### Results for point defects in crystals that contain niobium: distance to the site's neighbours and density of states near the Fermi level

The table below lists the distance to the site's neighbours and density of states near the Fermi level of 19 point defects in crystals that contain niobium, calculated with PBEsol in Quantum ESPRESSO.

```json
[
  {"crystal": "Nb2WCN2", "crystal structure": "P3m1", "defect": "P-doped, cell of 24 atoms", "mean distance to neighbours (Å)": 2.336, "DOS within 0.4 eV of the Fermi level (states/eV per atom)": 0.170},
  {"crystal": "NbSiAs", "crystal structure": "P4/nmm", "defect": "Al-doped, cell of 24 atoms", "mean distance to neighbours (Å)": 2.584, "DOS within 0.4 eV of the Fermi level (states/eV per atom)": 0.240},
  {"crystal": "Hf2TaNbC4", "crystal structure": "P2/m", "defect": "25% B", "mean distance to neighbours (Å)": 2.294, "DOS within 0.4 eV of the Fermi level (states/eV per atom)": 0.264},
  {"crystal": "TaNb3N4", "crystal structure": "Fmm2", "defect": "8.33% B", "mean distance to neighbours (Å)": 2.232, "DOS within 0.4 eV of the Fermi level (states/eV per atom)": 0.275},
  {"crystal": "Hf2Ta2NbC5", "crystal structure": "R-3m", "defect": "20% B", "mean distance to neighbours (Å)": 2.273, "DOS within 0.4 eV of the Fermi level (states/eV per atom)": 0.279},
  {"crystal": "Hf3Ta2NbC6", "crystal structure": "Pmm2", "defect": "16.7% N", "mean distance to neighbours (Å)": 2.250, "DOS within 0.4 eV of the Fermi level (states/eV per atom)": 0.286},
  {"crystal": "HfNbC2", "crystal structure": "R-3m", "defect": "Ti-doped, cell of 28 atoms", "mean distance to neighbours (Å)": 2.217, "DOS within 0.4 eV of the Fermi level (states/eV per atom)": 0.288},
  {"crystal": "Sr2TiNbO6", "crystal structure": "I4/m", "defect": "25% Y", "mean distance to neighbours (Å)": 2.747, "DOS within 0.4 eV of the Fermi level (states/eV per atom)": 0.308},
  {"crystal": "Nb2CS2", "crystal structure": "–", "defect": "25% Sb, sheet", "mean distance to neighbours (Å)": 2.940, "DOS within 0.4 eV of the Fermi level (states/eV per atom)": 0.326},
  {"crystal": "NbC", "crystal structure": "rock salt", "defect": "12.5% Si", "mean distance to neighbours (Å)": 2.427, "DOS within 0.4 eV of the Fermi level (states/eV per atom)": 0.332},
  {"crystal": "HfNb2CN2", "crystal structure": "P-3m1", "defect": "Zr-doped, cell of 24 atoms", "mean distance to neighbours (Å)": 2.250, "DOS within 0.4 eV of the Fermi level (states/eV per atom)": 0.361},
  {"crystal": "NbN", "crystal structure": "WC type", "defect": "25% Bi", "mean distance to neighbours (Å)": 2.426, "DOS within 0.4 eV of the Fermi level (states/eV per atom)": 0.377},
  {"crystal": "Ti2Nb2CN3", "crystal structure": "Pmmm", "defect": "Sn-doped, cell of 32 atoms", "mean distance to neighbours (Å)": 2.195, "DOS within 0.4 eV of the Fermi level (states/eV per atom)": 0.381},
  {"crystal": "ZrTi3NbN5", "crystal structure": "I4mm", "defect": "20% S", "mean distance to neighbours (Å)": 2.554, "DOS within 0.4 eV of the Fermi level (states/eV per atom)": 0.406},
  {"crystal": "ZrTiNbN3", "crystal structure": "I4mm", "defect": "V-doped, cell of 30 atoms", "mean distance to neighbours (Å)": 2.184, "DOS within 0.4 eV of the Fermi level (states/eV per atom)": 0.417},
  {"crystal": "Nb2Mo2CN3", "crystal structure": "P3m1", "defect": "12.5% V", "mean distance to neighbours (Å)": 2.187, "DOS within 0.4 eV of the Fermi level (states/eV per atom)": 0.424},
  {"crystal": "Hf2NbVC4", "crystal structure": "Pmmm", "defect": "25% N", "mean distance to neighbours (Å)": 2.208, "DOS within 0.4 eV of the Fermi level (states/eV per atom)": 0.463},
  {"crystal": "TiTaNb2C2", "crystal structure": "P3m1", "defect": "Hf-doped, cell of 24 atoms", "mean distance to neighbours (Å)": 2.240, "DOS within 0.4 eV of the Fermi level (states/eV per atom)": 0.637},
  {"crystal": "TaNbCr4", "crystal structure": "F-43m", "defect": "Mn-doped, cell of 24 atoms", "mean distance to neighbours (Å)": 2.836, "DOS within 0.4 eV of the Fermi level (states/eV per atom)": 0.982}
]
```

The density of states near the Fermi level does not appear to follow the distance to the site's neighbours in any consistent way here. Although the distance to the site's neighbours of TaNb3N4 with 8.33% B (2.232 Å) is close to that of Hf-doped TiTaNb2C2 (2.240 Å), their density of states near the Fermi level differs markedly: 0.275 states/eV per atom against 0.637 states/eV per atom.